We report the minimum direct gap and mean nearest-neighbour distance of 8 crystals that contain tin. Every value results from a calculation with PBE in Quantum ESPRESSO.

```
crystal            structure  minimum direct gap (eV)  mean nearest-neighbour distance (Å)
TiSnO4                 I-4m2                     2.66                                 2.00
ZrSnPb2O6                R3m                     2.98                                 2.14
LiSn2BiO6             P4/mmm                     2.57                                 2.19
ScTaPd2Sn2               R3m                     1.09                                 2.69
ZnSnTeSe                 R3m                     0.26                                 2.74
SnPb4SeS4               I4mm                     0.39                                 2.88
Tl2CdSnTe4             I-42m                     0.56                                 3.04
CsSnI3      cubic perovskite                     0.51                                 3.41
```

The mean nearest-neighbour distance ranges from 2.00 Å for TiSnO4 to 3.41 Å for CsSnI3. A larger mean nearest-neighbour distance mostly goes with a smaller minimum direct gap in this set. Compared with ZnSnTeSe, Tl2CdSnTe4 has a larger mean nearest-neighbour distance (3.04 Å against 2.74 Å), yet a larger minimum direct gap (0.56 eV against 0.26 eV), contrary to the trend.